What you see in the table are the mean nearest-neighbour distance and Fermi velocity of 12 crystals that contain manganese, calculated with PBEsol using VASP 6.6.1. We didn't compute the mean atomic mass. It is set by the formula of each crystal.

```
crystal	mean nearest-neighbour distance (Å)	mean atomic mass (u)	mean Fermi velocity (×10⁵ m/s)
MnPdTe2 (P-3m1)	2.768	104.14	5.3
MnPd2Sn (Heusler)	2.738	96.62	6.4
MnRh2Sn (Heusler)	2.686	94.87	4.1
MnNiTe2 (R-3m)	2.672	92.21	4.5
MnCoTe2 (P-3m1)	2.621	92.27	3.2
MnAlCdCu (P4mm)	2.608	64.47	4.7
Mn2GaRh (P4/mmm)	2.595	70.63	3.0
MnGaRh2 (Heusler)	2.585	82.62	2.2
MnGaFeCo (F-43m)	2.435	59.86	1.1
MnCo (R-3m)	2.415	56.94	3.2
MnFe3 (Cmmm)	2.401	55.62	3.1
MnAgO2 (R-3m)	1.998	48.70	2.7
```

Of all the crystals here, MnPdTe2 has the largest mean nearest-neighbour distance, at 2.768 Å, and MnAgO2 has the smallest, at 1.998 Å. In general, a larger mean nearest-neighbour distance comes with a higher mean atomic mass in this table, with some exceptions. MnAlCdCu and MnGaRh2 go against the trend. MnAlCdCu has the larger mean nearest-neighbour distance of the two (2.608 Å versus 2.585 Å), but its mean atomic mass of 64.47 u is lower than the 82.62 u we get for MnGaRh2. Take MnCoTe2 and MnAlCdCu, with mean nearest-neighbour distance values of 2.621 Å and 2.608 Å. Those are nearly the same, but the mean atomic mass comes out as 92.27 u for MnCoTe2 and 64.47 u for MnAlCdCu.